## Maximum atomic spin moments results for crystals that contain cadmium

The table below lists the maximum atomic spin moments of 7 crystals that contain cadmium, calculated with AM05 in SIESTA 5.4.2. The crystal structures had been relaxed with PBEsol beforehand. Unlike the other columns, the mean atomic mass came directly from the composition.

| crystal | structure | mean atomic mass (u) | max. spin moment of an atom (μB) |
|---|---|---|---|
| MnCrCdO4 | C2/c | 40.48 | 3.555 |
| HfCdFe2Re2 | Pm | 129.17 | 1.647 |
| Sr2CdOsO6 | Fm-3m | 57.39 | 1.160 |
| CrCdSeS | R3m | 68.86 | 3.251 |
| MnCdSeS | R3m | 69.59 | 4.276 |
| MnCdSb2 | P4/nmm | 102.72 | 3.462 |
| MgHf2CdFe4Re4 | P1 | 121.83 | 1.426 |

The maximum atomic spin moment ranged from 1.160 μB for Sr2CdOsO6 to 4.276 μB for MnCdSeS. The data showed no consistent trend between the maximum atomic spin moment and the mean atomic mass. A mean maximum atomic spin moment of 3.764 μB was found for the 3 crystals that contain manganese, compared with 1.871 μB for the remainder.